We calculated the mean nearest-neighbour distance, Fermi velocity and density of states near the Fermi level of 7 crystals of two elements with MS2 in GPAW 26.7.0, and the results are listed below.

| crystal | mean nearest-neighbour distance (Å) | mean Fermi velocity (×10⁵ m/s) | DOS within 0.2 eV of the Fermi level (states/eV per atom) |
|---|---|---|---|
| HfN (rock salt) | 2.25 | 11.0 | 0.30 |
| Al2Ru (P4/mmm) | 2.53 | 8.4 | 0.35 |
| MoP (WC type) | 2.45 | 6.2 | 0.38 |
| MoP (NiAs type) | 2.46 | 5.9 | 0.43 |
| TaW (Cmmm) | 2.76 | 6.6 | 0.71 |
| Mn3Ge (Cu3Au type) | 2.58 | 1.8 | 1.16 |
| PdPt (P4/mmm) | 2.75 | 3.6 | 1.66 |

If you sort the crystals by mean nearest-neighbour distance, the density of states near the Fermi level generally climbs along with it, if not at every single step. Al2Ru goes against this: its mean nearest-neighbour distance is larger than that of MoP (WC type) (2.53 Å against 2.45 Å), yet its density of states near the Fermi level is lower (0.35 states/eV per atom against 0.38 states/eV per atom).